### Computed values of elastic constant C44, minimum optical phonon frequency and elastic constant C12 for crystals of three elements

The table below lists the elastic constant C44, minimum optical phonon frequency and elastic constant C12 of 9 crystals of three elements, as I calculated them with LDA in Quantum ESPRESSO.

| crystal | C44 (GPa) | min. optical phonon at Γ (cm⁻¹) | C12 (GPa) |
|---|---|---|---|
| ZrCO4 (I4_1/amd) | 134 | 112.4 | 32 |
| HfTiN2 (P-6m2) | 119 | 196.7 | 166 |
| HfPtGe (half-Heusler) | 85 | 177.1 | 142 |
| ZrPtGe (half-Heusler) | 81 | 180.8 | 135 |
| ZrPdGe (half-Heusler) | 78 | 192.5 | 125 |
| Sn3TeSe2 (P-3m1) | 53 | 36.9 | 29 |
| Al4AsP3 (R3m) | 40 | 68.3 | 56 |
| Al4AsP3 (P3m1) | 36 | 66.4 | 60 |
| MgBe2As2 (P-3m1) | 32 | 98.6 | 46 |

The minimum optical phonon frequency of HfTiN2, 196.7 cm⁻¹, is the highest in the table, and that of Sn3TeSe2, 36.9 cm⁻¹, is the lowest. I find that a higher minimum optical phonon frequency usually goes with a higher elastic constant C12 here. The tendency does not hold for ZrCO4 and Al4AsP3 (P3m1). The minimum optical phonon frequency of ZrCO4 is higher (112.4 cm⁻¹ against 66.4 cm⁻¹), but its elastic constant C12 (32 GPa) is lower than that of Al4AsP3 (P3m1) (60 GPa). The 3 crystals that contain germanium have a mean minimum optical phonon frequency of 183.5 cm⁻¹, the others one of 96.5 cm⁻¹.